Electron affinity, band gap and ionisation energy for a set of films with (11-20) faces

The electron affinity, band gap and ionisation energy of 10 films with (11-20) faces were calculated with LAK in VASP, and the results are collected in the following table. All values refer to crystal structures that had been relaxed with PBE in an earlier step.

```json
[
  {"crystal": "BiSb(11-20)", "crystal structure": "R3m", "film": "4.5 Å", "electron affinity (eV)": 4.288, "band gap (eV)": 0.15, "ionisation energy (eV)": 4.436},
  {"crystal": "CaGaGeH(11-20)", "crystal structure": "P3m1", "film": "10.4 Å", "electron affinity (eV)": 3.632, "band gap (eV)": 0.68, "ionisation energy (eV)": 4.308},
  {"crystal": "Si(11-20)", "crystal structure": "R-3", "film": "16.5 Å, H-capped", "electron affinity (eV)": 3.880, "band gap (eV)": 0.74, "ionisation energy (eV)": 4.619},
  {"crystal": "InN(11-20)", "crystal structure": "wurtzite", "film": "7.1 Å", "electron affinity (eV)": 4.819, "band gap (eV)": 0.77, "ionisation energy (eV)": 5.585},
  {"crystal": "Al2SbP(11-20)", "crystal structure": "R3m", "film": "16.6 Å", "electron affinity (eV)": 4.002, "band gap (eV)": 0.91, "ionisation energy (eV)": 4.914},
  {"crystal": "Al2GaSb2As(11-20)", "crystal structure": "P3m1", "film": "8.6 Å", "electron affinity (eV)": 3.868, "band gap (eV)": 1.21, "ionisation energy (eV)": 5.077},
  {"crystal": "SnPbTeSe(11-20)", "crystal structure": "R3m", "film": "4.5 Å", "electron affinity (eV)": 3.447, "band gap (eV)": 1.34, "ionisation energy (eV)": 4.791},
  {"crystal": "MgCdTe2(11-20)", "crystal structure": "R3m", "film": "9.3 Å", "electron affinity (eV)": 3.417, "band gap (eV)": 2.41, "ionisation energy (eV)": 5.822},
  {"crystal": "GaAlP2(11-20)", "crystal structure": "P3m1", "film": "3.9 Å", "electron affinity (eV)": 3.636, "band gap (eV)": 2.56, "ionisation energy (eV)": 6.192},
  {"crystal": "CsRbICl(11-20)", "crystal structure": "R3m", "film": "5.1 Å", "electron affinity (eV)": 1.335, "band gap (eV)": 4.26, "ionisation energy (eV)": 5.593}
]
```

- Ionisation energy and band gap are positively correlated in this set: crystals whose ionisation energy is higher mostly have a larger band gap.
- This does not apply to every pair. InN(11-20) has a higher ionisation energy than SnPbTeSe(11-20) (5.585 eV and 4.791 eV) and nevertheless a smaller band gap (0.77 eV and 1.34 eV).
- The ionisation energy ranges from 4.308 eV for CaGaGeH(11-20) to 6.192 eV for GaAlP2(11-20).
- A similar ionisation energy does not imply a similar band gap: InN(11-20) and CsRbICl(11-20) agree closely in ionisation energy (5.585 eV and 5.593 eV), yet their band gaps are 0.77 eV and 4.26 eV.